The table collects SevenNet-l3i5 results from SevenNet for the elastic constant C44, Poisson's ratio, Debye temperature and elastic constant C11 of 14 crystals that contain strontium.

| crystal | structure | C44 (GPa) | Poisson's ratio | elastic Debye temperature (K) | C11 (GPa) |
|---|---|---|---|---|---|
| SrRuSe3 | cubic perovskite | 7.3 | 0.46 | 104 | 63.71 |
| SrCa2Sb2 | P-3m1 | 17.8 | 0.35 | 176 | 52.34 |
| SrMg2Bi2 | P-3m1 | 13.7 | 0.34 | 150 | 47.79 |
| Sr2RuPbO6 | P4/mmm | 38.3 | 0.30 | 394 | 248.03 |
| Sr3Nb2SnO9 | P4/mmm | 53.0 | 0.30 | 493 | 314.66 |
| Sr3Hf2NbO9 | P4/mmm | 59.6 | 0.29 | 476 | 332.74 |
| Sr2AsF | P4/mmm | 13.1 | 0.28 | 250 | 75.64 |
| Sr2ScNbO6 | P4/mmm | 56.8 | 0.27 | 552 | 302.63 |
| SrS | rock salt | 20.7 | 0.27 | 297 | 97.84 |
| Sr2CaHf3O9 | P4/mmm | 68.2 | 0.27 | 495 | 344.68 |
| SrTi2PbO6 | Fm-3m | 92.7 | 0.27 | 540 | 291.71 |
| BaSr5GaBiO2 | P4/mmm | 14.9 | 0.26 | 192 | 49.20 |
| Sr2FeBiO6 | P4/mmm | 58.8 | 0.26 | 457 | 257.04 |
| SrZrAl2O6 | P4/mmm | 122.6 | 0.25 | 700 | 300.41 |

- In most cases, the crystal with the higher Debye temperature also has the higher elastic constant C11.
- SrTi2PbO6 departs from this trend: its Debye temperature is higher than that of Sr3Hf2NbO9 (540 K against 476 K), yet its elastic constant C11 is lower (291.71 GPa against 332.74 GPa).
- With 344.68 GPa, Sr2CaHf3O9 tops the table in elastic constant C11, and SrMg2Bi2 comes last with 47.79 GPa.